**Results for crystals of space group Pmmm: mean nearest-neighbour distance and maximum atomic spin moment**

The following table lists 13 crystals of space group Pmmm together with their mean nearest-neighbour distance and maximum atomic spin moment, values that were obtained from PBE calculations carried out in SIESTA. The mean atomic mass requires no calculation, since it is fixed by the chemical formula alone.

```
crystal     mean nearest-neighbour distance (Å)  mean atomic mass (u)  max. spin moment of an atom (μB)
NiPtRhRu                                 2.6742                114.44                              0.47
CoIr3                                    2.6380                158.90                              1.39
MnNiPtRu                                 2.6216                102.45                              3.14
TiCoNiIr                                 2.6122                 89.43                              0.98
CoNiPdRu                                 2.5857                 81.28                              1.87
Fe2NiPt                                  2.5284                 91.37                              2.87
LiFeNiPt                                 2.5140                 79.14                              3.12
Fe2CoAg                                  2.5064                 69.62                              2.81
Fe2CoAu                                  2.5063                 91.90                              2.82
Fe4Co2AgAu                               2.4994                 80.76                              2.81
CoCu3                                    2.4924                 62.39                              1.58
SrCaTiRuO6                               2.1061                 37.26                              0.12
V3WO8                                    1.9434                 38.72                              1.54
```

As a rough tendency, rather than a strict rule, the mean atomic mass is higher for those crystals whose mean nearest-neighbour distance is larger. The comparison between CoNiPdRu and Fe2CoAu does not fit this picture. The mean nearest-neighbour distance of CoNiPdRu is 2.5857 Å, larger than the 2.5063 Å of Fe2CoAu, but the mean atomic mass of CoNiPdRu is lower, at 81.28 u compared with 91.90 u. Likewise, Fe2CoAg has a larger mean nearest-neighbour distance than Fe4Co2AgAu, with 2.5064 Å as opposed to 2.4994 Å, but its mean atomic mass is lower: 69.62 u for Fe2CoAg and 80.76 u for Fe4Co2AgAu. The largest mean nearest-neighbour distance in the table is found for NiPtRhRu, namely 2.6742 Å, and the smallest for V3WO8, namely 1.9434 Å. CoIr3 and TiCoNiIr have nearly the same mean nearest-neighbour distance, 2.6380 Å and 2.6122 Å, yet their values of mean atomic mass differ clearly, at 158.90 u and 89.43 u.